**Results for crystals that contain oxygen: band gap, volume per atom and density of states near the Fermi level**

We calculate band gap, volume per atom and density of states near the Fermi level for 13 crystals that contain oxygen with r2SCAN, using the unnamed plane-wave code, and list them below. Mean atomic masses come from the chemical formulas, not from the calculations.

| crystal | band gap (eV) | volume per atom (Å³) | mean atomic mass (u) | DOS within 0.2 eV of the Fermi level (states/eV per atom) |
|---|---|---|---|---|
| FeO (rock salt) | 0.0 | 9.69 | 36 | 0.595 |
| ZnGa2SiO6 (P4/mmm) | 0.0 | 9.78 | 33 | 0.232 |
| NiCuO2 (I4_122) | 0.0 | 10.18 | 39 | 0.642 |
| Zn3GeO4 (P4/mmm) | 0.0 | 10.69 | 42 | 0.056 |
| KBaV2O6 (Fm-3m) | 0.0 | 11.48 | 37 | 0.227 |
| KSrTi2O6 (P4/mmm) | 0.0 | 12.01 | 32 | 0.448 |
| KScCuO3 (Imm2) | 0.0 | 12.28 | 33 | 0.158 |
| Hf4C3O (R-3m) | 0.0 | 12.40 | 96 | 0.276 |
| KBaTa2O6 (Fm-3m) | 0.0 | 13.21 | 63 | 0.168 |
| Ba2NbRuO6 (P4/mmm) | 0.0 | 13.38 | 56 | 0.200 |
| ZrNbSn2O6 (R3m) | 0.0 | 14.23 | 52 | 0.535 |
| AuO (C2/c) | 0.0 | 16.02 | 106 | 0.185 |
| Y3GaO (Pm-3m) | 0.0 | 20.60 | 70 | 0.553 |

As a rule, where the volume per atom is larger, the mean atomic mass is higher too. Exceptions exist, among them KScCuO3 and NiCuO2. The volume per atom of KScCuO3 is larger (12.28 Å³ versus 10.18 Å³), while its mean atomic mass is lower (33 u versus 39 u). The crystals KScCuO3 and Hf4C3O have nearly the same volume per atom, 12.28 Å³ and 12.40 Å³, but clearly different mean atomic masses, 33 u and 96 u. The volume per atom ranges from 9.69 Å³ for FeO to 20.60 Å³ for Y3GaO.